## Minimum direct gaps of crystals of three elements

The values of minimum direct gaps in this table are calculated, not measured. They come from LDA runs in GPAW with local orbitals for 15 crystals of three elements. The geometries used here come from an earlier relaxation with PBE+D3(BJ). The mean atomic mass is given for reference. It follows from the formula alone.

```
crystal    structure  mean atomic mass (u)  minimum direct gap (eV)
TiSn3S8        P-3m1                 55.04                    0.509
HfSeS           C2/m                 96.51                    0.258
Al2SeS         P-6m2                 41.25                    2.168
GaInSe2        P-3m1                 85.62                    0.222
NbAsO4        Pmn2_1                 38.64                    2.460
Mo2TeSe3        Pmm2                 92.74                    0.799
HfSeS             Cm                 96.51                    0.612
W2TeS3          P3m1                 98.58                    1.109
Mo4SeS7           Pm                 57.27                    1.298
AuBiO2          P3m1                109.49                    0.655
W4Se5S3           Cm                102.20                    1.253
W2Se3S        Pmn2_1                106.11                    1.099
In2SeS         P-6m2                 85.17                    0.287
HfSeS         P2_1/m                 96.51                    0.575
Al3Ga5Se8       P3m1                 66.33                    1.004
```

Knowing the mean atomic mass of a crystal in this table says little about its minimum direct gap. The 3 crystals that contain hafnium have a mean minimum direct gap of 0.482 eV. The others have a mean of 1.072 eV. The minimum direct gap is largest for NbAsO4, with 2.460 eV. It is smallest for GaInSe2, with 0.222 eV.